Calculations with PBEsol in VASP provide the density of states near the Fermi level, distance to the site's neighbours and change in volume per atom of the 8 point defects in crystals that contain germanium compiled below.

| crystal | crystal structure | defect | DOS within 0.4 eV of the Fermi level (states/eV per atom) | mean distance to neighbours (Å) | change in volume (%) |
|---|---|---|---|---|---|
| GeSb2Te4 | R-3m | Li-doped, cell of 28 atoms | 0.424 | 2.8929 | -0.845 |
| SiGe | Iba2 | 25% As | 0.300 | 2.4847 | 3.182 |
| Si4Ge2SnC3 | R3m | Al-doped, cell of 30 atoms | 0.184 | 1.9589 | -0.149 |
| PdIrGe | P4/nmm | Bi-doped, cell of 24 atoms | 0.691 | 2.6713 | 2.917 |
| Ru5Si4Ge | R-3m | 25% Al | 0.209 | 2.5549 | 0.707 |
| SiGeSn | P-3m1 | 12.5% P | 0.155 | 2.4649 | -0.202 |
| SrPd2Ge2 | I4/mmm | 25% As | 0.532 | 2.5509 | -0.245 |
| Si5Ge2SnC4 | P3m1 | Al-doped, cell of 36 atoms | 0.133 | 2.1077 | 0.350 |

Crystals with a higher density of states near the Fermi level tend to have a larger distance to the site's neighbours. The tendency does not hold for SiGe with 25% As relative to Ru5Si4Ge with 25% Al: with 0.300 states/eV per atom against 0.209 states/eV per atom, SiGe with 25% As has the higher density of states near the Fermi level, but its distance to the site's neighbours of 2.4847 Å is smaller than that of Ru5Si4Ge with 25% Al, 2.5549 Å. The 3 crystals that contain tin have a mean distance to the site's neighbours of 2.1772 Å, the others one of 2.6309 Å.